Table of shear modulus, minimum optical phonon frequency and mean nearest-neighbour distance for crystals that contain strontium

Using UPET 0.3.1, the shear modulus, minimum optical phonon frequency and mean nearest-neighbour distance of the 11 crystals that contain strontium collected in this table were computed with PET-MAD-S 1.6.

| crystal | structure | shear modulus (GPa) | min. optical phonon at Γ (cm⁻¹) | mean nearest-neighbour distance (Å) |
|---|---|---|---|---|
| Sr2VInO6 | P4/mmm | 86.57 | -426.49 | 2.0930 |
| SrSbBr | Fdd2 | 7.67 | 15.07 | 3.0390 |
| SrCdF4 | P4/nmm | 25.71 | 50.00 | 2.4008 |
| BaSrF4 | Pmn2_1 | 23.16 | 50.01 | 2.5168 |
| KSr2AsBr2 | P-6m2 | 14.44 | 51.86 | 3.2057 |
| SrLi4TeC | R3m | 20.71 | 63.27 | 2.4244 |
| Sr2AsBr | R-3m | 19.76 | 66.88 | 3.1401 |
| BaSrCl4 | P4/mmm | 13.51 | 73.01 | 3.0724 |
| Sr2WMoO8 | I-4 | 33.25 | 84.54 | 1.9133 |
| BaSr3F8 | Pm-3m | 34.51 | 111.68 | 2.5368 |
| SrMgSi | P-6m2 | 25.75 | 117.52 | 2.9235 |

Crystals with a higher shear modulus tend to have a smaller mean nearest-neighbour distance. One deviation concerns BaSr3F8 and SrCdF4, where the shear modulus is higher for BaSr3F8 (34.51 GPa, compared with 25.71 GPa for SrCdF4) but the mean nearest-neighbour distance of BaSr3F8 (2.5368 Å) is larger than that of SrCdF4 (2.4008 Å).

SrMgSi and SrLi4TeC provide a further exception: with 25.75 GPa, the shear modulus of SrMgSi is higher than the 20.71 GPa of SrLi4TeC, while the mean nearest-neighbour distance of SrMgSi, at 2.9235 Å, is larger than that of SrLi4TeC (2.4244 Å). The 3 crystals that contain bromine have a mean shear modulus of 13.96 GPa, compared with 32.90 GPa for the rest. Negative entries in the phonon table denote imaginary frequencies, which indicate that the structure is not stable in this form.